Band gap and ionisation energy calculated for films that contain germanium

This table records the calculated band gap and ionisation energy for 14 films that contain germanium. All calculations were done with PBE in GPAW. The crystal structures had been relaxed beforehand with PBEsol.

```
crystal            crystal structure                     film  band gap (eV)  ionisation energy (eV)
TiSiGeC(11-20)                  P3m1                    5.4 Å          0.514                   4.632
GeO2(0001)                    P3_221                    7.6 Å          2.831                   8.190
GeSnTe2(010)                      Cm                    8.6 Å          0.587                   4.358
ZrGeO4(010)                     Cmmm                   16.7 Å          1.000                   7.114
Mg4Be2Ge3(111)                     –  11 Å, Be at the surface          0.218                   4.746
Ge2TeS(11-20)                    R3m                    4.0 Å          0.962                   4.891
GeSnO4(010)                     Cmmm                   13.1 Å          0.999                   7.410
Ge3Sn2Te3Se2(010)                 Cm                    4.2 Å          0.609                   4.271
Si3Ge2C(100)                   I-4m2                    3.6 Å          0.185                   4.269
SiGeO4(001)                     P2_1                   21.1 Å          2.919                   8.067
SiGeSn2O8(100)                  Cmm2                    9.6 Å          0.964                   6.982
MgGeSe3(11-20)                   R3c                   13.2 Å          0.491                   5.811
Si3GeSn2(010)                   Imm2          8.3 Å, H-capped          0.694                   4.414
BaGe3(10-11)                P6_3/mmc                    3.8 Å          0.541                   3.658
```

- The ionisation energy ranged from 3.658 eV for BaGe3(10-11) to 8.190 eV for GeO2(0001), so these two crystals had the lowest and the highest ionisation energy in the set.
- A higher ionisation energy tended to go with a larger band gap in this set.
- Against this tendency, Mg4Be2Ge3(111) had a higher ionisation energy than Ge3Sn2Te3Se2(010) (4.746 eV against 4.271 eV) but a band gap that was smaller (0.218 eV against 0.609 eV).
- The tendency was also broken by MgGeSe3(11-20) and Si3GeSn2(010). At 5.811 eV, the ionisation energy of MgGeSe3(11-20) was higher than the 4.414 eV of Si3GeSn2(010), but the band gap of MgGeSe3(11-20), at 0.491 eV, was smaller than the 0.694 eV found for Si3GeSn2(010).
- Averaged over the 5 crystals that contain oxygen, the ionisation energy was 7.553 eV. For the other crystals, the mean was 4.561 eV.